**On the minimum direct gap, electron affinity and ionisation energy of films that contain sulfur**

In the table that follows, 7 films that contain sulfur are listed together with their minimum direct gap, electron affinity and ionisation energy, as calculated with PBE+D4 in VASP 6.6.1. All calculations were performed on structures that had been relaxed with PBEsol beforehand.

| crystal | crystal structure | film | minimum direct gap (eV) | electron affinity (eV) | ionisation energy (eV) |
|---|---|---|---|---|---|
| Na2S(001) | Pnma | 4.2 Å | 1.58 | 1.4 | 3.03 |
| K3Ca3C3S2O7F3(11-20) | – | 8 Å, S at the surface | 3.41 | 2.1 | 5.53 |
| CaSO4(110) | F-43m | 12.0 Å | 4.79 | 2.5 | 7.31 |
| ZnS(11-20) | wurtzite | 7.6 Å | 2.80 | 3.4 | 6.18 |
| MgCdSeS(11-20) | R3m | 6.2 Å | 2.25 | 3.7 | 5.95 |
| Cd2SeS(11-20) | R3m | 4.2 Å | 2.03 | 3.8 | 5.79 |
| InS(001) | Pnnm | 3.9 Å | 1.57 | 4.1 | 5.53 |

Of all entries, the minimum direct gap of CaSO4(110) is the largest, with 4.79 eV. The minimum direct gap of InS(001) is the smallest, with 1.57 eV. Crystals with a higher ionisation energy tend to have a larger minimum direct gap as well. An exception is provided by MgCdSeS(11-20) and K3Ca3C3S2O7F3(11-20). The ionisation energy is higher for MgCdSeS(11-20), at 5.95 eV compared with 5.53 eV, yet the minimum direct gap of MgCdSeS(11-20) is smaller, at 2.25 eV compared with 3.41 eV.